**Films that contain indium compared by surface energy and mean nearest-neighbour distance**

Calculations with MACE-MPA-0 in MACE supplied the surface energy and mean nearest-neighbour distance shown for the 17 films that contain indium in this table.

\begin{tabular}{lrrrr}
\hline
crystal & crystal structure & film & surface energy (J/m²) & mean nearest-neighbour distance (Å) \\
\hline
In2Ge2O7(110) & C2/m & 10.5 Å & 0.7 & 1.8451 \\
Al3InN4(010) & Cm & 6.4 Å & 1.7 & 1.8755 \\
AlIn2Cu3O6(100) & C2/m & 15.2 Å & 1.2 & 1.9138 \\
InCu3O2(0001) & R-3m & 9.7 Å & 0.1 & 1.9320 \\
GaInO3(0001) & R-3 & 4.7 Å & 1.3 & 2.0104 \\
AlIn5N6(10-10) & P31m & 5.3 Å & 1.5 & 2.0388 \\
InAgO2(10-10) & R-3m & 5.7 Å & 1.0 & 2.0752 \\
ScInO3(100) & C2/m & 17.2 Å & 0.9 & 2.0781 \\
YSc3InN5(010) & Imm2 & 9.2 Å & 1.1 & 2.2413 \\
Ga3InP4(010) & Cm & 7.8 Å & 0.6 & 2.3742 \\
Ga4InAs2P3(11-20) & R3m & 6.0 Å & 0.6 & 2.3838 \\
Al3In2P5(11-20) & R3m & 6.0 Å & 0.7 & 2.3910 \\
GaIn2P3(11-20) & P3m1 & 4.1 Å & 0.5 & 2.4162 \\
In2Te2S(010) & Cm & 6.4 Å & 0.3 & 2.5753 \\
NaInS2(11-20) & R-3m & 7.6 Å & 0.4 & 2.5919 \\
GaIn2Te3(100) & C2/m & 6.4 Å & 0.3 & 2.9694 \\
InBi(001) & P4/nmm & 10.0 Å & 0.1 & 3.0945 \\
\hline
\end{tabular}

Sorting the table by surface energy shows the mean nearest-neighbour distance changing in the opposite direction in most cases, if not in all. Among the crystals that break the pattern are Al3In2P5(11-20) and InCu3O2(0001), where a higher surface energy for Al3In2P5(11-20) (0.7 J/m² against 0.1 J/m²) goes with a larger mean nearest-neighbour distance (2.3910 Å against 1.9320 Å). The 3 crystals that contain nitrogen have a mean surface energy of 1.4 J/m², while the remaining ones average 0.6 J/m².